**Computed refractive index at 589 nm and extinction coefficient at 193 nm of crystals that contain sulfur**

For 11 crystals that contain sulfur, the table gives refractive index at 589 nm and extinction coefficient at 193 nm. The values come from TASK calculations run in VASP. The structures used here had earlier been relaxed with r2SCAN. Mean atomic masses come straight from the formulas, not from the calculations.

```
crystal              structure  mean atomic mass (u)  refractive index at 589 nm  extinction coefficient at 193 nm
TiPbS3        cubic perovskite                  70.2                         4.6                             2.064
CuSiBiS                    R3m                  83.2                         3.8                             1.859
CuSiAsS                    R3m                  49.7                         3.3                             1.722
ZnCu2GeS4                  I-4                  49.2                         3.2                             1.152
Cu2HgGeTe2S2              Fmm2                  90.0                         3.2                             1.542
Cu2HgGeS4                I-42m                  66.1                         3.1                             1.358
Zn3Hg2TeS4                 R3m                  85.3                         2.8                             1.190
Ga2S3                       Cc                  47.1                         2.3                             1.315
In2S3                       Cc                  65.2                         2.3                             1.317
LaSO                      Cmce                  62.3                         2.2                             0.766
Mg2Zn3TeS4                 R3m                  50.1                         2.2                             1.137
```

As a rule, the entries with a higher refractive index at 589 nm are also those with a higher extinction coefficient at 193 nm. The trend does not hold for ZnCu2GeS4 and In2S3. Although the refractive index at 589 nm of ZnCu2GeS4 is higher (3.2 versus 2.3), its extinction coefficient at 193 nm is lower (1.152 versus 1.317).